Using CP2K 2026.2 with LDA, we computed the band gap, density and formation energy for a set of 11 crystals that contain gallium, listed in the table that follows. Mean atomic masses are included for reference. They come from the formulas, not from the calculations. With LDA, volumes are usually a bit smaller than measured, so the densities here are likely a bit high.

```
crystal         structure  mean atomic mass (u)  band gap (eV)  density (g/cm³)  formation energy (eV/atom)
Al3GaIn2N6           P31m                  38.7           1.65             5.37                     -1.0153
Al2Ga2AsN3             Cm                  38.8           0.00             4.90                     -0.7276
Sc2Al6Ga3InP12         P1                  39.5           1.51             3.11                     -0.5570
GaAg2BS4              I-4                  53.1           1.52             4.94                     -0.5136
AlGa3SbAs3           Pmm2                  72.8           0.43             5.12                     -0.2850
AlGa2SbAs2           Imm2                  73.0           0.48             5.03                     -0.2745
AlGa7Sb4As4          P3m1                  81.4           0.00             5.39                     -0.2010
AlGaBP3                Cm                  33.4           0.00             3.41                     -0.1387
Ga8Sb3As4N           P3m1                  77.3           0.00             5.62                     -0.1234
Ga4In4Bi3SbAs4        R3m                 111.7           0.00             6.46                     -0.1116
GaInSb2             F-43m                 107.0           0.00             5.77                     -0.1078
```

Crystals with a higher density mostly have a higher mean atomic mass as well, though the trend is not strict. Compare Al3GaIn2N6 with GaAg2BS4: the density is higher for Al3GaIn2N6 (5.37 g/cm³ against 4.94 g/cm³), while the mean atomic mass is lower (38.7 u against 53.1 u).

For GaAg2BS4 the atoms are heavier than for Al3GaIn2N6, yet the density is lower. The larger volume per atom explains this: 17.85 Å³ for GaAg2BS4 against 11.97 Å³ for Al3GaIn2N6. For the 6 entries that contain antimony, the mean density comes to 5.56 g/cm³, while the remaining crystals average 4.35 g/cm³. The highest density belongs to Ga4In4Bi3SbAs4 and the lowest density to Sc2Al6Ga3InP12, with 6.46 g/cm³ and 3.11 g/cm³ respectively.